We report here the lattice parameters a of 7 crystals of space group Im-3m that contain nitrogen, as calculated at the PBE level in VASP. The mean atomic mass given in the table is derived from the composition alone and is not a result of the calculations.

```json
[
  {"crystal": "Al6N", "mean atomic mass (u)": 25, "a (Å)": 6.47},
  {"crystal": "Na4N", "mean atomic mass (u)": 21, "a (Å)": 6.04},
  {"crystal": "Si7N", "mean atomic mass (u)": 26, "a (Å)": 6.00},
  {"crystal": "La3N", "mean atomic mass (u)": 108, "a (Å)": 5.82},
  {"crystal": "Hf4N", "mean atomic mass (u)": 146, "a (Å)": 5.71},
  {"crystal": "Ta4N", "mean atomic mass (u)": 148, "a (Å)": 5.50},
  {"crystal": "B6N", "mean atomic mass (u)": 11, "a (Å)": 4.89}
]
```

No clear relationship between the mean atomic mass and the lattice parameter a is apparent in this table.